Computed longitudinal speed of sound, mean nearest-neighbour distance, Debye temperature and band gap for crystals that contain cadmium

This table contains longitudinal speed of sound, mean nearest-neighbour distance, Debye temperature and band gap of 8 crystals that contain cadmium, computed at the PBE level with VASP 6.6.1.

| crystal | longitudinal speed of sound (km/s) | mean nearest-neighbour distance (Å) | elastic Debye temperature (K) | band gap (eV) |
|---|---|---|---|---|
| Mg3CdO4 (Pm-3m) | 7.4 | 2.221 | 627.9 | 1.073 |
| MnCdO2 (C2/m) | 5.3 | 2.244 | 358.3 | 0.000 |
| ZnCd3O4 (P-43m) | 4.6 | 2.096 | 252.2 | 0.000 |
| NbCd3 (Cu3Au type) | 4.2 | 3.049 | 283.2 | 0.000 |
| MgZnCdHgSe4 (Pm) | 3.6 | 2.565 | 197.1 | 0.532 |
| Cd4TeSeS2 (P3m1) | 3.6 | 2.633 | 181.7 | 0.000 |
| SrCd (CsCl type) | 3.0 | 3.526 | 175.0 | 0.000 |
| BaSrCd2 (Heusler) | 2.8 | 3.613 | 161.1 | 0.000 |

Where the longitudinal speed of sound is higher, the Debye temperature is usually higher too. One exception is given by ZnCd3O4 and NbCd3, with values of longitudinal speed of sound of 4.6 km/s and 4.2 km/s and values of Debye temperature of 252.2 K and 283.2 K. Here the crystal with the higher longitudinal speed of sound, ZnCd3O4, has the lower Debye temperature. The Debye temperature is highest for Mg3CdO4 and lowest for BaSrCd2, with values of 627.9 K and 161.1 K respectively. Band gaps calculated with PBE are usually smaller than measured ones.